Listed below are the minimum direct gap and effective hole mass of 16 crystals of space group Pmm2, as calculated using rev-vdW-DF2 and the VASP code.

| crystal | minimum direct gap (eV) | hole mass (mₑ) |
|---|---|---|
| TaPb2BiO6 | 1.6 | 1.415 |
| Ga2B2AsN3 | 1.5 | 1.190 |
| Ga2B2PN3 | 1.5 | 1.138 |
| Al4B4PN7 | 1.6 | 1.056 |
| NbReW2Se8 | 1.0 | 0.992 |
| W3MoSe8 | 1.1 | 0.918 |
| NbReW2S8 | 1.3 | 0.758 |
| MgSn3O4 | 1.9 | 0.734 |
| Al2B2AsN3 | 1.4 | 0.671 |
| AlB3As4 | 1.0 | 0.469 |
| Al4B4AsN7 | 1.3 | 0.402 |
| AlB7As8 | 0.5 | 0.374 |
| AlB3P2N2 | 1.3 | 0.373 |
| AlB3As2N2 | 1.0 | 0.306 |
| Y2GaBN4 | 0.4 | 0.274 |
| SiGe | 0.6 | 0.135 |

Crystals with a larger minimum direct gap tend to have a larger effective hole mass as well. Not all crystals follow this pattern. The minimum direct gap is larger for Al2B2AsN3 (1.4 eV) than for NbReW2Se8 (1.0 eV), whereas the effective hole mass of Al2B2AsN3 (0.671 mₑ) is smaller than that of NbReW2Se8 (0.992 mₑ). The trend is also broken by MgSn3O4 relative to Ga2B2AsN3: despite a larger minimum direct gap (1.9 eV versus 1.5 eV), MgSn3O4 shows an effective hole mass of 0.734 mₑ, which is smaller than the 1.190 mₑ of Ga2B2AsN3. Among the crystals considered, MgSn3O4 has the largest minimum direct gap (1.9 eV) and Y2GaBN4 the smallest (0.4 eV).

Whether each of these crystals can actually be prepared lies outside the scope of such calculations, and several of them are known only as hypothetical structures.